The table lists the Young's modulus, longitudinal speed of sound and transverse speed of sound of 9 crystals that contain sulfur, calculated with PET-OMat-S in UPET. Unlike the other columns, the mean atomic mass comes from the formula, not from the calculations.

```
crystal,mean atomic mass (u),Young's modulus (GPa),longitudinal speed of sound (km/s),transverse speed of sound (km/s)
Zn3Te2S (P3m1),80.57,62,3.97,2.2
MgZnCd2S4 (P3m1),55.34,53,4.62,2.3
TiSnSe2S2 (Cm),64.77,49,3.68,2.1
Cd6TeSe3S2 (P2),91.92,51,3.57,1.8
Na2LiBi3S6 (C2/m),72.68,58,3.73,2.1
Hg4TeSeS2 (Pmm2),134.13,31,2.79,1.2
MgCd4SeS4 (R3m),68.12,46,4.15,2.0
Ge4SeS3 (Cmmm),58.21,86,4.77,2.7
Y3Au3Se4S2 (R3),103.14,35,2.93,1.4
```

Where the longitudinal speed of sound is higher, the transverse speed of sound tends to be higher as well. MgCd4SeS4 and TiSnSe2S2 go against it. Although the longitudinal speed of sound of MgCd4SeS4 (4.15 km/s) is higher than that of TiSnSe2S2 (3.68 km/s), its transverse speed of sound (2.0 km/s) is lower than the 2.1 km/s of TiSnSe2S2. The highest transverse speed of sound belongs to Ge4SeS3, at 2.7 km/s, and the lowest transverse speed of sound to Hg4TeSeS2, at 1.2 km/s.